Minimum direct gaps across crystals of space group Pmn2_1

Calculations with LDA in GPAW gave the minimum direct gaps listed here. The table holds 12 crystals of space group Pmn2_1. The structures used here come from an earlier relaxation with rev-vdW-DF2. Unlike the other columns, the mean atomic mass is not computed. The formula gives it.

```
crystal	minimum direct gap (eV)	mean atomic mass (u)
SnPbTe2	0.32	145.3
W2TeSe3	0.99	122.0
SnPbTeS	0.61	121.4
SnPbSe2	0.61	121.0
PbO	1.72	111.6
Sn2AsBr	0.68	98.1
PbSnS2	0.96	97.5
SnPbO2	1.65	89.5
Mo2TeS3	0.64	69.3
SnO	1.99	67.4
MgSnF4	3.75	36.5
MgGeF4	4.12	28.8
```

Crystals with a larger minimum direct gap mostly have a lower mean atomic mass. PbO and Mo2TeS3 are one exception. The minimum direct gap of PbO is larger (1.72 eV against 0.64 eV). But its mean atomic mass is higher (111.6 u against 69.3 u). Consider the 4 crystals that contain tellurium. On average their minimum direct gap is 0.64 eV. The remaining crystals average 1.94 eV. The largest minimum direct gap in the table belongs to MgGeF4. The smallest belongs to SnPbTe2.